### Calculated minimum direct gap, layer spacing and effective hole mass of sheets that contain sulfur

Using VASP with rev-vdW-DF2, we computed the minimum direct gap, layer spacing and effective hole mass of 7 sheets that contain sulfur, and the table reports the results.

\begin{tabular}{lrrrr}
\hline
crystal & form & minimum direct gap (eV) & layer spacing (Å) & hole mass (mₑ) \\
\hline
Sn2SeS & 3 layers & 0.978 & 5.729 & 0.307 \\
ZnSnSeS & 2 layers & 1.455 & 7.960 & 1.822 \\
GeSn2Se3S3 & 2 layers & 0.376 & 5.955 & 0.530 \\
W4Se7S & 2 layers & 1.362 & 6.528 & 1.348 \\
GeSnS2 & 3 layers & 0.984 & 5.453 & 0.417 \\
Sb4Se3S3 & 2 layers & 0.983 & 5.789 & 0.800 \\
Ge5Sn3Se4S4 & 2 layers & 0.522 & 11.107 & 0.309 \\
\hline
\end{tabular}

The effective hole mass ranges from 0.307 mₑ for Sn2SeS to 1.822 mₑ for ZnSnSeS. The effective hole mass and the minimum direct gap broadly rise together: a larger effective hole mass usually goes with a larger minimum direct gap. An example that departs from the trend is GeSn2Se3S3. Its effective hole mass of 0.530 mₑ lies above the 0.307 mₑ of Sn2SeS, yet its minimum direct gap is smaller: 0.376 eV against 0.978 eV. The effective hole mass hardly distinguishes Sn2SeS from Ge5Sn3Se4S4, with 0.307 mₑ and 0.309 mₑ. Their minimum direct gaps, however, are 0.978 eV and 0.522 eV. Averaged over the 3 crystals that contain germanium, the effective hole mass is 0.419 mₑ. For the remaining crystals, the average is 1.069 mₑ.